The entries of the following table give the Fermi velocities of 16 crystals that contain germanium, as computed with LDA in VASP. The geometries were taken from an earlier relaxation with PBEsol. The column for the mean atomic mass requires no calculation, as its values are determined by the chemical formula alone.

```
crystal            mean atomic mass (u)  mean Fermi velocity (×10⁵ m/s)
Ti2SiGe (P-6m2)                    49.1                            2.92
TiVSiGe (Pm)                       49.9                            3.29
SiGe (NiAs type)                   50.4                           11.70
CoNiSiGe (Pmmm)                    54.6                            4.64
VAlGe2 (R3m)                       55.8                            2.25
CdGeAsP (R3m)                      72.7                            4.01
LiPd2Ge (Heusler)                  73.1                            7.13
MoGeSnC (Pmm2)                     74.8                            4.49
SiGePbC (R3m)                      80.0                            9.13
SiGeSn2 (Cm)                       84.5                            9.31
CoPtSiGe (P4mm)                    88.7                            3.39
Mn2IrGe (F-43m)                    93.7                            2.05
WSiGe (I4mm)                       94.9                            4.98
GeSnPbC (P3m1)                    102.6                            3.87
WGe2 (I4/mmm)                     109.7                            4.63
Ta2GeTe (Imm2)                    140.5                            3.74
```

Here the mean atomic mass varies without any evident dependence on the Fermi velocity. The two ends of the range in Fermi velocity are marked by SiGe, with 11.70 ×10⁵ m/s, and by Mn2IrGe, with 2.05 ×10⁵ m/s.